## Computed mean nearest-neighbour distance, work function, density of states near the Fermi level and net spin moment per atom of films that contain nickel

This memo reports mean nearest-neighbour distance, work function, density of states near the Fermi level and net spin moment per atom for 9 films that contain nickel. All values come from PBE calculations in the unnamed plane-wave code.

| crystal | crystal structure | film | mean nearest-neighbour distance (Å) | work function (eV) | DOS within 0.2 eV of the Fermi level (states/eV per atom) | net moment per atom (μB) |
|---|---|---|---|---|---|---|
| Ni2Cu5(11-20) | R-3m | 5.1 Å | 2.44 | 4.433 | 0.9 | 0.1 |
| Co4Ni2Rh(11-20) | R3m | 6.4 Å | 2.40 | 4.458 | 1.3 | 1.3 |
| Al3CoNiPt(110) | C2/m | 4.9 Å | 2.42 | 4.588 | 0.5 | 0.0 |
| CrNiTeSe(11-20) | – | 8 Å, Se at the surface | 2.51 | 4.788 | 0.7 | 0.7 |
| Al2CoNi(110) | P4/mmm | 4.1 Å | 2.47 | 4.758 | 0.8 | 0.0 |
| Fe4Ni(110) | I4/m | 4.5 Å | 2.41 | 4.043 | 1.3 | 2.5 |
| NiPd(10-11) | R-3m | 7.0 Å | 2.50 | 4.925 | 1.7 | 0.5 |
| Fe3CoNiPt(010) | Amm2 | 3.7 Å | 2.46 | 4.733 | 1.2 | 2.0 |
| FeCoNi(11-20) | P3m1 | 3.8 Å | 2.36 | 4.315 | 1.3 | 1.8 |

At 2.51 Å, the mean nearest-neighbour distance of CrNiTeSe(11-20) is the largest in the set. FeCoNi(11-20) has the smallest, 2.36 Å. A larger mean nearest-neighbour distance usually goes with a larger work function in this set. Ni2Cu5(11-20) and Co4Ni2Rh(11-20) go the other way. Ni2Cu5(11-20) has the larger mean nearest-neighbour distance, 2.44 Å against 2.40 Å, and still its work function is smaller, 4.433 eV against 4.458 eV.